Calculated Fermi velocity, transverse speed of sound and shear modulus of crystals that contain rhodium

To get a feel for how such data can be read, we start from a table of 10 crystals that contain rhodium. Their Fermi velocity, transverse speed of sound and shear modulus were calculated with PBEsol in VASP 6.6.1.

```
crystal    structure  mean Fermi velocity (×10⁵ m/s)  transverse speed of sound (km/s)  shear modulus (GPa)
TaRh3     Cu3Au type                            5.38                             3.466                171.7
VRh           P4/mmm                            4.46                             3.345                108.4
AlNiRhRu       F-43m                            2.18                             3.109                 92.2
AlRh       NiAs type                            5.10                             3.097                 75.1
CoRh            Cmcm                            2.07                             3.059                103.3
AlCuRh2       P4/mmm                            2.76                             3.041                 88.8
ZnRh       CsCl type                            4.66                             2.802                 83.3
AlCuRh          Pmmm                            7.08                             2.796                 53.2
LiIn2Rh      Heusler                            9.08                             2.233                 42.4
RhPb            R-3m                            6.37                             1.603                 34.6
```

Of all the crystals listed, TaRh3 has the highest shear modulus (171.7 GPa) and RhPb the lowest (34.6 GPa). The transverse speed of sound and the shear modulus generally go up together here: where the transverse speed of sound is higher, the shear modulus is usually higher too. We should not expect the rule to hold for every pair. For AlRh and AlCuRh2, the transverse speed of sound values are 3.097 km/s and 3.041 km/s, so AlRh has the higher one, but the shear modulus values are 75.1 GPa and 88.8 GPa, and the shear modulus of AlRh is lower.